# Films that contain tungsten: mean nearest-neighbour distance and surface energy

The table lists the mean nearest-neighbour distance and surface energy of 8 films that contain tungsten, all calculated with PET-OMAD-S in UPET.

| crystal | crystal structure | film | mean nearest-neighbour distance (Å) | surface energy (J/m²) |
|---|---|---|---|---|
| Ta3WMo2(010) | Amm2 | 9.6 Å | 2.62 | 3.41 |
| TiTa2W3(100) | P2/m | 5.6 Å | 2.61 | 3.23 |
| IrW(100) | Pmma | 6.7 Å | 2.66 | 2.95 |
| VWN2(100) | Imm2 | 8.4 Å | 2.04 | 2.87 |
| WMoSi4(100) | C2/m | 7.8 Å | 2.54 | 2.45 |
| W2Si3Ge(010) | Cmmm | 7.9 Å | 2.55 | 2.19 |
| TaWN2(11-20) | P3m1 | 4.5 Å | 1.98 | 1.54 |
| RuWO4(010) | Cmmm | 10.3 Å | 1.94 | 1.23 |

Crystals with a higher surface energy mostly had a larger mean nearest-neighbour distance as well. VWN2(100) and W2Si3Ge(010) went against this. With a surface energy of 2.87 J/m², VWN2(100) exceeded W2Si3Ge(010), at 2.19 J/m², yet the mean nearest-neighbour distance of VWN2(100) was 2.04 Å and thus smaller than the 2.55 Å of W2Si3Ge(010). The calculated mean nearest-neighbour distance was largest for IrW(100) (2.66 Å) and smallest for RuWO4(010) (1.94 Å).